Results for crystals of three elements: band gaps

For 9 crystals of three elements, the band gaps were calculated with PBE0 in the unnamed code. The results follow. The structures used here are those obtained by relaxation with PBE. Mean atomic mass is determined by the formula and was not calculated.

\begin{tabular}{lrr}
\hline
crystal & band gap (eV) & mean atomic mass (u) \\
\hline
Mg3ZnO4 (R-3m) & 5.6 & 25 \\
Al2Ga3P5 (R3m) & 3.0 & 42 \\
ScNbO4 (Cmmm) & 4.3 & 34 \\
InCuO2 (R-3m) & 2.2 & 53 \\
Mg3ZnO4 (Cmmm) & 5.7 & 25 \\
ScPO4 (I-4) & 7.5 & 23 \\
LaSc3N4 (Cmmm) & 1.4 & 41 \\
LiCoF4 (P2\_1/c) & 4.7 & 24 \\
Al2Ga3Sb5 (R3m) & 1.3 & 87 \\
\hline
\end{tabular}

Crystals with a higher mean atomic mass tend to have a smaller band gap. Mg3ZnO4 (Cmmm) and LiCoF4 depart from this. Mg3ZnO4 (Cmmm) has the higher mean atomic mass (25 u against 24 u), yet its band gap is larger (5.7 eV against 4.7 eV).